For 14 point defects in crystals that contain strontium, the change in volume per atom, gap between filled and empty levels and distance to the site's neighbours below were calculated with HSE06 using the unnamed plane-wave code.

```
crystal       crystal structure                      defect  change in volume (%)  gap between filled and empty levels (eV)  mean distance to neighbours (Å)
SrSnO3                     Imma  Ge-doped, cell of 30 atoms                 −2.73                                      3.34                             1.93
Sr2SnO4                    Cmce   V-doped, cell of 28 atoms                 −2.55                                      3.16                             1.94
SrGa2Te4                   Cccm  Ag-doped, cell of 28 atoms                 −1.71                                      0.00                             3.65
Sr4SnO6                    R-3c  Ge-doped, cell of 44 atoms                 −1.49                                      4.61                             1.96
Sr2ZnBiP                 P2_1/m  Sb-doped, cell of 30 atoms                 −0.50                                      0.90                             2.67
SrAgBiSe3                P2_1/m  Sb-doped, cell of 24 atoms                 −0.33                                      1.45                             2.92
Sr5TeSe4                   I4/m  As-doped, cell of 40 atoms                  0.32                                      1.02                             3.20
SrTiO3                   I4/mcm  Ta-doped, cell of 40 atoms                  0.50                                      0.00                             2.63
Ba3SrTa2O9               P6_3/m  Cl-doped, cell of 30 atoms                  2.48                                      1.30                             3.06
Sr2ZnCu2S2O2             I4/mmm                      10% Cl                  3.68                                      0.00                             3.06
Sr3Al2O6                 I4/mmm   S-doped, cell of 44 atoms                  3.83                                      2.89                             2.22
SrAl4O7                    C2/c   S-doped, cell of 24 atoms                  3.97                                      5.21                             2.26
Sr3MoO6                  P2_1/c  Se-doped, cell of 40 atoms                  4.11                                      3.01                             2.65
Sr2TiO4                  I4/mmm                       5% Se                  4.45                                      2.88                             2.58
```

A larger distance to the site's neighbours tends to go with a smaller gap between filled and empty levels. The tendency fails for Cl-doped Ba3SrTa2O9 compared with Ta-doped SrTiO3: distance to the site's neighbours 3.06 Å against 2.63 Å, yet gap between filled and empty levels 1.30 eV against 0.00 eV, so its gap between filled and empty levels is larger despite its larger distance to the site's neighbours. Likewise, the distance to the site's neighbours of S-doped SrAl4O7 is larger than that of V-doped Sr2SnO4 (2.26 Å against 1.94 Å), while its gap between filled and empty levels is larger (5.21 eV against 3.16 eV). Ta-doped SrTiO3 and Sr2TiO4 with 5% Se are close in distance to the site's neighbours, at 2.63 Å and 2.58 Å, yet far apart in gap between filled and empty levels, at 0.00 eV and 2.88 eV. Crystals that contain tin (3 in the table) average 1.94 Å in distance to the site's neighbours, the remaining ones 2.81 Å. The distance to the site's neighbours is largest for Ag-doped SrGa2Te4 and smallest for Ge-doped SrSnO3, at 3.65 Å and 1.93 Å.